# Values of density, volume per atom and minimum direct gap in crystals that contain fluorine

The table lists the density, volume per atom and minimum direct gap of 9 crystals that contain fluorine. All values come from calculations with LDA in CP2K 2026.2.

| crystal | structure | density (g/cm³) | volume per atom (Å³) | minimum direct gap (eV) |
|---|---|---|---|---|
| CaSnI2F2 | P4mm | 5.3 | 23.433 | 2.07 |
| Rb2KBiF6 | Fm-3m | 4.4 | 20.061 | 4.65 |
| Rb2HgF4 | I4/mmm | 5.5 | 19.438 | 3.32 |
| NaSbF6 | Fm-3m | 3.1 | 17.322 | 4.58 |
| BiOF | R-3m | 9.0 | 15.005 | 2.82 |
| CdSnF4 | R-3m | 6.0 | 14.110 | 3.14 |
| K2SiF6 | Fm-3m | 3.1 | 13.243 | 7.85 |
| SnF4 | I4/mmm | 5.3 | 12.196 | 3.27 |
| Mg3CdF8 | Cmmm | 4.0 | 11.745 | 5.08 |

The table places K2SiF6 at the top in minimum direct gap with 7.85 eV and CaSnI2F2 at the bottom with 2.07 eV. As a rule, the density is lower where the minimum direct gap is larger, with some exceptions. Against the trend, the density of CdSnF4 is higher than that of CaSnI2F2, 6.0 g/cm³ against 5.3 g/cm³, although its minimum direct gap is larger, 3.14 eV against 2.07 eV.